Lattice parameter c, bulk modulus, volume per atom and lattice parameter b computed for crystals of space group P2/m that contain nitrogen

We calculated the lattice parameter c, bulk modulus, volume per atom and lattice parameter b of 10 crystals of space group P2/m that contain nitrogen with PBE, using VASP, and the results are collected in the following table.

<table>
<tr><th>crystal</th><th>c (Å)</th><th>bulk modulus (GPa)</th><th>volume per atom (Å³)</th><th>b (Å)</th></tr>
<tr><td>Sc2AlGaN4</td><td>5.3732</td><td>210.39</td><td>10.330</td><td>3.099</td></tr>
<tr><td>YAlGa2N4</td><td>5.3882</td><td>162.70</td><td>10.908</td><td>3.184</td></tr>
<tr><td>Sc2AlInN4</td><td>5.5188</td><td>197.00</td><td>11.201</td><td>3.188</td></tr>
<tr><td>ScAlIn2N4</td><td>5.5358</td><td>186.09</td><td>11.559</td><td>3.204</td></tr>
<tr><td>YScAlGaN4</td><td>5.5470</td><td>162.18</td><td>11.685</td><td>3.181</td></tr>
<tr><td>YScAlInN4</td><td>5.6396</td><td>182.62</td><td>11.904</td><td>3.266</td></tr>
<tr><td>Y2ScAlN4</td><td>5.7215</td><td>175.12</td><td>12.433</td><td>3.268</td></tr>
<tr><td>YSc2InN4</td><td>5.7512</td><td>175.40</td><td>12.723</td><td>3.310</td></tr>
<tr><td>HfWMo2N4</td><td>5.7761</td><td>326.17</td><td>10.545</td><td>2.926</td></tr>
<tr><td>LaSc2AlN4</td><td>5.9749</td><td>159.22</td><td>12.912</td><td>3.224</td></tr>
</table>

The bulk modulus ranges from 159.22 GPa for LaSc2AlN4 to 326.17 GPa for HfWMo2N4. As a rule, though not without exceptions, crystals whose bulk modulus is higher have a smaller volume per atom. An exception is YScAlInN4: its bulk modulus (182.62 GPa) is higher than that of YAlGa2N4 (162.70 GPa), yet its volume per atom (11.904 Å³) is larger than that of YAlGa2N4 (10.908 Å³). Separating the 5 crystals that contain yttrium from the others gives mean values of the bulk modulus of 171.60 GPa and 215.77 GPa, respectively.